Density, density of states near the Fermi level and volume per atom of crystals that contain indium from calculation

In the following table you will find 11 crystals that contain indium together with their density, density of states near the Fermi level and volume per atom. All of these numbers were calculated with PBE+D3 in CP2K.

| crystal | structure | density (g/cm³) | DOS within 0.2 eV of the Fermi level (states/eV per atom) | volume per atom (Å³) |
|---|---|---|---|---|
| La2InCu2 | P4/mbm | 7.3 | 0.772 | 23.743 |
| GaIn2 | I4/mmm | 6.9 | 0.407 | 24.011 |
| RbInCu2O4 | Amm2 | 5.6 | 0.358 | 14.489 |
| KInCu2O4 | Amm2 | 5.4 | 0.321 | 13.374 |
| InB3Sb2P2 | Pm | 5.3 | 0.302 | 17.847 |
| AlIn3SbN3 | R3m | 6.0 | 0.300 | 18.474 |
| AlInAsN | Pmm2 | 5.2 | 0.271 | 18.583 |
| In2PN | P3m1 | 5.5 | 0.127 | 20.799 |
| InBP2 | R3m | 4.3 | 0.063 | 18.292 |
| In2B3As5 | Imm2 | 5.6 | 0.027 | 18.907 |
| In2B3P5 | Imm2 | 4.3 | 0.024 | 16.288 |

I find the highest density of states near the Fermi level for La2InCu2, 0.772 states/eV per atom, and the lowest for In2B3P5, 0.024 states/eV per atom. Crystals with a higher density mostly have a higher density of states near the Fermi level as well.

Compare In2B3As5 with InB3Sb2P2. Although In2B3As5 has the higher density, 5.6 g/cm³ against 5.3 g/cm³, its density of states near the Fermi level of 0.027 states/eV per atom is lower than that of InB3Sb2P2, 0.302 states/eV per atom. Of the crystals in the table, 3 contain copper. Their mean density of states near the Fermi level is 0.484 states/eV per atom, while the others average 0.190 states/eV per atom.